### Crystals of three elements: static permittivity and Poisson's ratio

Calculated static permittivity and Poisson's ratio are tabulated for 12 crystals of three elements. Calculations were done with r2SCAN in the unnamed plane-wave code.

<table>
<tr><th>crystal</th><th>static relative permittivity</th><th>Poisson's ratio</th></tr>
<tr><td>ThCs2F6 (P-62m)</td><td>8.35</td><td>0.3215</td></tr>
<tr><td>InAgS2 (R-3m)</td><td>10.01</td><td>0.3784</td></tr>
<tr><td>GaAlP2 (P-4m2)</td><td>10.46</td><td>0.2465</td></tr>
<tr><td>Si4SnC5 (I-4m2)</td><td>10.62</td><td>0.1805</td></tr>
<tr><td>Ti2N2O (Cmc2_1)</td><td>11.25</td><td>0.3540</td></tr>
<tr><td>SiGeO4 (Cmmm)</td><td>11.76</td><td>0.2337</td></tr>
<tr><td>AlGaO3 (R3c)</td><td>12.05</td><td>0.2702</td></tr>
<tr><td>Ga2AsP (Pmn2_1)</td><td>12.37</td><td>0.2318</td></tr>
<tr><td>Ge2SnN4 (I-42d)</td><td>14.32</td><td>0.2881</td></tr>
<tr><td>ZrSiC2 (P6_3mc)</td><td>17.66</td><td>0.4224</td></tr>
<tr><td>Sc2InN3 (Immm)</td><td>41.17</td><td>0.2309</td></tr>
<tr><td>Mg2SnS3 (Immm)</td><td>69.11</td><td>0.2636</td></tr>
</table>

In this table, the static permittivity does not follow the Poisson's ratio in any clear way.